**Crystals of space group R-3m: elastic constant C33, Poisson's ratio, transverse speed of sound and bulk modulus**

The values in the following table, the elastic constant C33, Poisson's ratio, transverse speed of sound and bulk modulus of 8 crystals of space group R-3m, were obtained from PET-OMat-S calculations in UPET.

```
crystal     C33 (GPa)  Poisson's ratio  transverse speed of sound (km/s)  bulk modulus (GPa)
K4BeSb2          32.2            0.347                             1.376                13.0
ZnSnTe2          71.1            0.347                             1.522                44.2
Sc4Te3           85.9            0.304                             2.272                58.4
Ta2Nb2WSi5      179.3            0.356                             2.380               152.3
FeCoPt2         334.2            0.284                             2.455               181.3
Co3Ge2S2        210.2            0.252                             3.122               107.6
TiNbCo4         350.0            0.274                             3.508               193.8
Ti4VC5          460.9            0.226                             5.812               254.0
```

The Poisson's ratio and the transverse speed of sound largely run against each other: a higher Poisson's ratio usually comes with a lower transverse speed of sound. Not every pair fits, however. Compared with K4BeSb2, Ta2Nb2WSi5 has the higher Poisson's ratio, 0.356 against 0.347, and still its transverse speed of sound of 2.380 km/s is higher than the 1.376 km/s of K4BeSb2. Among these crystals, Ti4VC5 has the lowest Poisson's ratio, 0.226, and Ta2Nb2WSi5 the highest, 0.356.